Listed are 14 crystals that contain hafnium with their maximum zone-centre phonon frequency without LO shift, volume per atom and minimum direct gap, all calculated with r2SCAN as implemented in the unnamed plane-wave code.

\begin{tabular}{lrrr}
\hline
crystal & max. phonon at Γ, no LO shift (cm⁻¹) & volume per atom (Å³) & minimum direct gap (eV) \\
\hline
ZrHfSe4 (P-4m2) & 240 & 23.95 & 0.73 \\
HfTiS4 (P2\_1/m) & 361 & 18.99 & 1.03 \\
HfSn3S8 (R-3m) & 337 & 23.66 & 1.15 \\
HfC (P6\_3mc) & 679 & 15.64 & 1.16 \\
ZrHfS4 (P-4m2) & 387 & 20.63 & 1.27 \\
Ba2HfS4 (I4/mmm) & 359 & 27.62 & 1.33 \\
HfTiO4 (P4/mmm) & 716 & 10.02 & 1.76 \\
HfTiO4 (I-4m2) & 684 & 12.70 & 2.92 \\
Zr2HfTiO8 (Immm) & 797 & 12.17 & 3.05 \\
ZrHf2TiO8 (Immm) & 802 & 12.09 & 3.11 \\
Hf3TiO8 (P-43m) & 750 & 10.72 & 3.98 \\
HfO2 (rutile) & 801 & 12.56 & 4.53 \\
ZrHf3O8 (P-42m) & 729 & 11.15 & 5.08 \\
HfO2 (Pbcn) & 787 & 12.25 & 5.33 \\
\hline
\end{tabular}

Among these crystals, the highest maximum zone-centre phonon frequency without LO shift belongs to ZrHf2TiO8 and the lowest maximum zone-centre phonon frequency without LO shift to ZrHfSe4. The maximum zone-centre phonon frequency without LO shift tends to follow the minimum direct gap: a larger minimum direct gap usually comes with a higher maximum zone-centre phonon frequency without LO shift. The tendency does not hold for ZrHf3O8 and Zr2HfTiO8. With a larger minimum direct gap (5.08 eV against 3.05 eV), ZrHf3O8 still has a lower maximum zone-centre phonon frequency without LO shift (729 cm⁻¹ against 797 cm⁻¹). The minimum direct gap barely separates HfSn3S8 (1.15 eV) from HfC (1.16 eV). The maximum zone-centre phonon frequency without LO shift does: 337 cm⁻¹ against 679 cm⁻¹.